A table of crystals that contain bismuth and their density, band gap and formation energy

Below are calculated density, band gap and formation energy for 11 crystals that contain bismuth. The calculations used r2SCAN+D3(BJ) and ran in VASP.

| crystal | structure | density (g/cm³) | band gap (eV) | formation energy (eV/atom) |
|---|---|---|---|---|
| SrMg2Bi2 | P-3m1 | 5.8 | 1.14 | -0.74 |
| BiSI | Pnma | 6.6 | 2.13 | -0.65 |
| InBiS3 | Cm | 5.7 | 1.49 | -0.54 |
| BiSb3S8 | Cm | 4.8 | 1.32 | -0.35 |
| Bi6Te3Se2S4 | Cm | 7.2 | 1.34 | -0.34 |
| Bi2Te2Se | R3m | 7.6 | 0.82 | -0.31 |
| Bi3SbTe3SeS2 | Cm | 6.9 | 0.45 | -0.31 |
| BiSb3Te3Se3 | R3m | 6.5 | 0.16 | -0.25 |
| BiSbTe2Se | Pm | 6.9 | 0.39 | -0.25 |
| Bi3SbTe5S | Cm | 7.1 | 0.48 | -0.25 |
| BiSb5Te9 | Cm | 6.6 | 0.35 | -0.16 |

In most cases, the crystal with the higher formation energy has the smaller band gap. The tendency does not hold for InBiS3 and SrMg2Bi2. With -0.54 eV/atom against -0.74 eV/atom, InBiS3 has the higher formation energy, but with 1.49 eV against 1.14 eV, its band gap is larger. At the top for formation energy stands BiSb5Te9, with -0.16 eV/atom. At the bottom stands SrMg2Bi2, with -0.74 eV/atom.